# Point defects in crystals that contain iodine, calculated maximum gap near the Fermi level and substitution energy

The table below lists the maximum gap near the Fermi level and substitution energy of 7 point defects in crystals that contain iodine, calculated at the PBE level with GPAW 26.7.0.

```
crystal    crystal structure                             defect  max. gap near the Fermi level (eV)  substitution energy (eV)
LaBiI2O2                   –  As-doped, sheet, cell of 24 atoms                                2.22                       0.8
RbI                rock salt         Te-doped, cell of 32 atoms                                2.95                       2.7
PbIF                       –  Au-doped, sheet, cell of 24 atoms                                1.21                       2.3
CuI              zinc blende          S-doped, cell of 32 atoms                                1.13                      −0.1
CsRb3ICl3              Pm-3m         Te-doped, cell of 32 atoms                                3.42                       2.8
BiSeI                   Pnma         Sb-doped, cell of 24 atoms                                1.50                       0.3
Cs2SnI6                Fm-3m         Ti-doped, cell of 36 atoms                                0.42                      −2.0
```

- On the whole, crystals with a higher substitution energy also have a larger maximum gap near the Fermi level.
- Compare Au-doped PbIF with As-doped LaBiI2O2: substitution energy 2.3 eV against 0.8 eV, maximum gap near the Fermi level 1.21 eV against 2.22 eV. Here the higher substitution energy comes with a smaller maximum gap near the Fermi level, contrary to the tendency.
- The maximum gap near the Fermi level ranges from 0.42 eV for Ti-doped Cs2SnI6 to 3.42 eV for Te-doped CsRb3ICl3.

Defect energies are given for neutral defects, with atoms exchanged with the pure elements.